A table of volumes per atom for crystals of space group F-43m that contain bismuth

Below are the volumes per atom of 6 crystals of space group F-43m that contain bismuth, obtained from PBE calculations in SIESTA. The mean atomic mass is not a calculated result but follows directly from the chemical formula.

\begin{tabular}{lrr}
\hline
crystal & mean atomic mass (u) & volume per atom (Å³) \\
\hline
KSrTiBiO6 & 48 & 13.84 \\
KSrHfBiO6 & 61 & 14.85 \\
CaTaBiO6 & 58 & 15.10 \\
KSrSnBiO6 & 55 & 15.20 \\
Cu2AgBi & 111 & 18.12 \\
Li2AgBi & 83 & 19.96 \\
\hline
\end{tabular}

Crystals with a higher mean atomic mass tend to have a larger volume per atom as well. KSrHfBiO6 is an exception: its mean atomic mass is higher than that of KSrSnBiO6 (61 u against 55 u), yet its volume per atom is smaller (14.85 Å³ against 15.20 Å³).